The table lists Debye temperature, minimum optical phonon frequency and longitudinal speed of sound for 8 crystals of space group Pmm2. All values were calculated with PET-OMat-S in UPET.

| crystal | elastic Debye temperature (K) | min. optical phonon at Γ (cm⁻¹) | longitudinal speed of sound (km/s) |
|---|---|---|---|
| Nb3AlRhMo3 | 419.2 | 121 | 6.026 |
| Fe3Co4Ni5 | 476.1 | 114 | 5.818 |
| In2Ni3Cu3 | 310.2 | 94 | 4.624 |
| InBAsP | 281.5 | 85 | 4.797 |
| CoCu | 402.1 | 82 | 5.357 |
| LuZrHf2 | 256.1 | 74 | 3.788 |
| ZnSnAsP | 301.2 | 68 | 4.627 |
| Mn4Fe3CoPt4 | 364.2 | 64 | 4.597 |

The minimum optical phonon frequency ranges from 64 cm⁻¹ for Mn4Fe3CoPt4 to 121 cm⁻¹ for Nb3AlRhMo3. Where the longitudinal speed of sound is higher, the minimum optical phonon frequency is usually higher as well.

Against this trend, the minimum optical phonon frequency of CoCu (82 cm⁻¹) is lower than that of In2Ni3Cu3 (94 cm⁻¹), even though the longitudinal speed of sound of CoCu (5.357 km/s) is higher than that of In2Ni3Cu3 (4.624 km/s). With almost equal longitudinal speed of sound, 4.624 km/s for In2Ni3Cu3 and 4.597 km/s for Mn4Fe3CoPt4, the two still differ clearly in minimum optical phonon frequency (94 cm⁻¹ and 64 cm⁻¹).